**Table of minimum direct gaps for crystals of three elements**

Calculations with r2SCAN+rVV10 in VASP were carried out for 12 crystals of three elements, and the resulting minimum direct gaps are collected in the table. The crystal structures had been relaxed beforehand with PBE, a different method from the one used here. No calculation is needed for the mean atomic mass, which is fixed by the formula of each crystal.

| crystal | structure | mean atomic mass (u) | minimum direct gap (eV) |
|---|---|---|---|
| Pb6Se5S | C2/m | 139.2 | 0.70 |
| CdSnSe2 | R-3m | 97.3 | 0.63 |
| K2SnBr6 | Fm-3m | 75.1 | 1.56 |
| Li6Hf2Se7 | C2/c | 63.4 | 1.89 |
| AlIn3P4 | Cm | 61.9 | 1.40 |
| AlBiO3 | R3m | 56.8 | 3.40 |
| InCuO2 | P6_3/mmc | 52.6 | 0.96 |
| TaAlO4 | Cmc2_1 | 45.3 | 3.72 |
| YSc4N5 | Immm | 33.9 | 0.90 |
| MgZnO2 | R-3m | 30.4 | 3.38 |
| Mg7ZnO8 | P2/m | 22.7 | 4.35 |
| AlPO4 | P3_221 | 20.3 | 6.22 |

The largest minimum direct gap in the table is found for AlPO4 (6.22 eV), and the smallest minimum direct gap for CdSnSe2 (0.63 eV). Minimum direct gap and mean atomic mass run roughly against each other: the crystals with a larger minimum direct gap mostly have a lower mean atomic mass.

An exception is found for Li6Hf2Se7 and YSc4N5: Li6Hf2Se7 has the larger minimum direct gap of the two (1.89 eV against 0.90 eV), yet its mean atomic mass is higher (63.4 u against 33.9 u). The same is seen when K2SnBr6 is compared with InCuO2. Although the minimum direct gap of K2SnBr6 is larger (1.56 eV vs. 0.96 eV), the mean atomic mass of K2SnBr6 is higher, at 75.1 u compared with 52.6 u for InCuO2. A mean minimum direct gap of 3.67 eV is obtained for the 6 crystals that contain oxygen, compared with 1.18 eV for the others.